Below are the net spin moment per atom and density of states near the Fermi level of 15 crystals of space group P3m1. All values were calculated with PBE using FLEUR. Before these calculations, all structures were relaxed with PBEsol.

| crystal | net moment per atom (μB) | DOS within 0.2 eV of the Fermi level (states/eV per atom) |
|---|---|---|
| In4CoCu3 | 0.154 | 0.700 |
| FeNiSbBr | 0.493 | 1.266 |
| CoCuAg | 0.527 | 0.815 |
| FeNiSbI | 0.283 | 0.985 |
| MnCrBiP | 1.215 | 0.700 |
| CoNiSn | 0.234 | 0.825 |
| Co3Rh3Ru2 | 0.750 | 1.224 |
| Co3NiSiPb | 0.390 | 1.166 |
| Co2NiRu | 0.797 | 1.160 |
| Ni2AgIr3 | 0.266 | 1.249 |
| GaCuO2 | 0.000 | 0.426 |
| NiCuPt | 0.218 | 1.166 |
| InCoNi | 0.376 | 0.956 |
| NiCuIr | 0.184 | 1.152 |
| Co2PtRh | 1.059 | 1.086 |

With 1.266 states/eV per atom, FeNiSbBr has the highest density of states near the Fermi level listed, while GaCuO2 has the lowest at 0.426 states/eV per atom. Across the table, knowing the net spin moment per atom of a crystal says little about its density of states near the Fermi level. Density of states near the Fermi level averages 1.103 states/eV per atom among the 9 crystals that contain nickel and 0.825 states/eV per atom among the others.